### Mean nearest-neighbour distance and density of states near the Fermi level of films that contain tellurium

For 11 films that contain tellurium, the mean nearest-neighbour distance and density of states near the Fermi level given below were calculated with PBEsol using GPAW.

```
crystal,crystal structure,film,mean nearest-neighbour distance (Å),DOS within 0.2 eV of the Fermi level (states/eV per atom)
LaSbTe(100),P4/nmm,6.5 Å,3.1091,0.773
InTe(001),rock salt,18.5 Å,3.0413,0.451
CdSnTe2(11-20),R-3m,6.5 Å,2.9004,0.339
TeSe(110),P4/mmm,11.6 Å,2.8599,0.515
MnTe(110),rock salt,7.9 Å,2.7206,0.790
Te5Se2(0001),–,"14 Å, Se at the surface",2.6672,0.376
Pt2Te3Se(10-10),–,"14 Å, Se at the surface",2.6145,0.417
Ni3Te4I2(10-10),–,"10 Å, I at the surface",2.5399,0.465
NiTe2(10-10),–,"10 Å, Te at the surface",2.5012,0.552
Fe3Te4Se2(010),–,"9 Å, Se at the surface",2.4328,0.778
AlInTeC(11-20),R3m,5.3 Å,2.2218,0.614
```

Across the table, mean nearest-neighbour distance does not follow density of states near the Fermi level in any evident way. CdSnTe2(11-20) has the lowest density of states near the Fermi level (0.339 states/eV per atom), and MnTe(110) the highest (0.790 states/eV per atom). The density of states near the Fermi level of LaSbTe(100) (0.773 states/eV per atom) is close to that of Fe3Te4Se2(010) (0.778 states/eV per atom), while the mean nearest-neighbour distance is 3.1091 Å and 2.4328 Å respectively.